Data memo: minimum direct gap and electron affinity of films with (001) faces

For each of 13 films with (001) faces, the minimum direct gap and electron affinity were calculated with LAK using VASP 6.6.1 and are given in the table below. Structures: relaxed in advance with PBE, not with the method used for these values.

```
crystal       crystal structure                     film  minimum direct gap (eV)  electron affinity (eV)
CaBr2(001)                    –  11 Å, Ca at the surface                     4.72                    2.04
KBr(001)              rock salt                   16.8 Å                     4.67                    1.41
LiAlO2(001)            P4_12_12                    7.9 Å                     4.31                    2.35
Si(001)                 diamond          4.1 Å, H-capped                     3.01                    3.16
LuNbO4(001)                P2_1                   16.0 Å                     2.97                    1.23
Ag2SO4(001)                Fddd                    6.1 Å                     2.04                    4.74
Ag2CO3(001)              P2_1/m                   15.0 Å                     1.29                    5.25
CdSnO3(001)                Pnma                   11.1 Å                     1.25                    5.79
Sc2AlN3(001)               Immm                    9.2 Å                     1.22                    2.40
Ge(001)                 diamond         17.3 Å, H-capped                     1.06                    3.63
CoSbS(001)                P2_13                   11.7 Å                     0.63                    4.44
ScN(001)              rock salt                   18.0 Å                     0.48                    3.40
ZnSn2O5(001)               Cmcm                    5.2 Å                     0.40                    6.01
```

The electron affinity ranges from 1.23 eV for LuNbO4(001) to 6.01 eV for ZnSn2O5(001). Sorting by electron affinity shows a tendency: a larger electron affinity is usually paired with a smaller minimum direct gap. Compare Ag2CO3(001) and ScN(001). The electron affinity is 5.25 eV for Ag2CO3(001) and 3.40 eV for ScN(001), and the minimum direct gap is 1.29 eV for Ag2CO3(001) and 0.48 eV for ScN(001). The crystal with the larger electron affinity thus has the larger minimum direct gap, against the tendency.